Below you will find 13 crystals that contain magnesium. Their minimum direct gap, volume per atom and elastic constant C11 were calculated with r2SCAN, and VASP was the program used. Only the mean atomic mass is not calculated here. It is simply derived from the formula of each crystal.

| crystal | minimum direct gap (eV) | volume per atom (Å³) | mean atomic mass (u) | C11 (GPa) |
|---|---|---|---|---|
| MgCd2Te3 (P6_3mc) | 1.616 | 34.77 | 105 | 59 |
| MgCd2Te3 (I-4m2) | 1.700 | 34.73 | 105 | 62 |
| MgSnAs2 (I-42d) | 0.975 | 27.62 | 73 | 76 |
| KMgSb (P4/nmm) | 1.721 | 31.95 | 62 | 60 |
| Mg3HgSeS3 (P3m1) | 1.260 | 24.26 | 56 | 83 |
| Mg2TeS (I-42d) | 3.117 | 27.58 | 52 | 61 |
| MgSiAs2 (I-42d) | 1.522 | 23.37 | 51 | 107 |
| MgCdS2 (P-3m1) | 2.070 | 19.14 | 50 | 128 |
| Mg4GeSn (P4/mmm) | 0.192 | 23.64 | 48 | 107 |
| MgSb2O6 (P4_2/mnm) | 2.029 | 11.19 | 40 | 259 |
| MgSn3C4N8 (R-3m) | 2.167 | 14.68 | 34 | 91 |
| RbMgF3 (cubic perovskite) | 8.507 | 13.29 | 33 | 139 |
| Mg3CdO4 (Pm-3m) | 3.884 | 10.59 | 31 | 270 |

A quick scan shows that the elastic constant C11 ranges from 59 GPa for MgCd2Te3 (P6_3mc) up to 270 GPa for Mg3CdO4. Next, compare volume per atom and elastic constant C11. In this table, a larger volume per atom usually goes along with a lower elastic constant C11. Looking closely, MgSiAs2 and MgSn3C4N8 do not fit the pattern. The volume per atom is 23.37 Å³ for MgSiAs2 and 14.68 Å³ for MgSn3C4N8, while the elastic constant C11 is 107 GPa for MgSiAs2 and 91 GPa for MgSn3C4N8, so the elastic constant C11 of MgSiAs2 is higher. Here is another way to group the data. Taking only the 3 crystals that contain tellurium, the mean elastic constant C11 is 61 GPa. All the others give 132 GPa.